**Table of density, lattice parameter a and formation energy for crystals of space group P4mm that contain nitrogen**

The table below lists the density, lattice parameter a and formation energy of 8 crystals of space group P4mm that contain nitrogen, calculated with SevenNet-l3i5 in SevenNet.

```
crystal    density (g/cm³)  a (Å)  formation energy (eV/atom)
Hf3Ti5N8              8.72  4.376                      -1.757
Ti3NbCN3              5.95  3.063                      -1.383
ZrTiNb2N4             7.18  3.127                      -1.312
Ti3SiCN3              5.01  3.008                      -1.147
Ta3Mo3N4             12.47  3.046                      -0.767
Nb2Cr2CN              7.52  3.086                      -0.535
Ba2VAsN4              5.84  4.021                      -0.515
NbCr2MoN2             7.94  3.023                      -0.477
```

Ta3Mo3N4 shows the highest density in the table (12.47 g/cm³), while the lowest belongs to Ti3SiCN3 (5.01 g/cm³). No clear connection between the density and the lattice parameter a can be seen among these crystals. Among the 3 crystals that contain carbon, the density averages 6.16 g/cm³, while the others average 8.43 g/cm³.